**Computed volumes per atom across crystals of space group Pca2_1**

For 9 crystals of space group Pca2_1, the volumes per atom shown below come from calculations with PET-OMAD-S, run in UPET. Of all the numbers in the table, only the mean atomic mass is fixed by the formula instead of calculated.

```
crystal  mean atomic mass (u)  volume per atom (Å³)
AlBN2                   16.45                   7.8
HfSe2                  112.14                  22.1
ZrS2                    51.78                  19.5
PdTeSe                 104.33                  21.5
ZrSe2                   83.06                  22.4
GaAlN2                  31.18                  10.9
BeSiN2                  16.28                   8.5
ZrO2                    41.07                  11.2
HfO2                    70.16                  10.9
```

Looking at volume per atom alone, ZrSe2 leads with 22.4 Å³, and AlBN2 trails with 7.8 Å³. As a rule, mean atomic mass and volume per atom rise together in this table. Not every pair fits. With a mean atomic mass of 70.16 u, HfO2 is ahead of ZrO2 at 41.07 u, but its volume per atom of 10.9 Å³ is smaller than the 11.2 Å³ of ZrO2. For volume per atom, the 3 crystals that contain selenium average 22.0 Å³, against 11.5 Å³ for the others. Along ZrO2 11.2 Å³, ZrS2 19.5 Å³, ZrSe2 22.4 Å³, with a single element moving down its group, the volume per atom goes up without a break.